Sheets that contain oxygen and their calculated energy above the bulk and electron affinity

For 10 sheets that contain oxygen, the following table gives the energy above the bulk and electron affinity as calculated with PBE+D3(BJ) in VASP.

```
crystal,form,energy above the bulk (J/m²),electron affinity (eV)
CaH2O2,3 layers,0.51,1.073
NiO2,2 layers,0.34,7.015
WMoO4,5 layers,0.48,5.396
SbPO4,2 layers,0.61,2.430
TeO2,2 layers,0.55,3.546
BiIO,3 layers,0.31,4.716
NaBH4O4,2 layers,0.58,1.162
Ge2CO2,3 layers,0.38,5.998
TaVO5,2 layers,0.42,6.751
MnC2O6,single layer,0.10,6.732
```

The electron affinity is largest for NiO2, at 7.015 eV, and smallest for CaH2O2, at 1.073 eV. Crystals with a higher energy above the bulk tend to have a smaller electron affinity, though the relation is not strict. An exception is TaVO5: its energy above the bulk of 0.42 J/m² is higher than that of BiIO (0.31 J/m²), while its electron affinity of 6.751 eV is larger than that of BiIO (4.716 eV).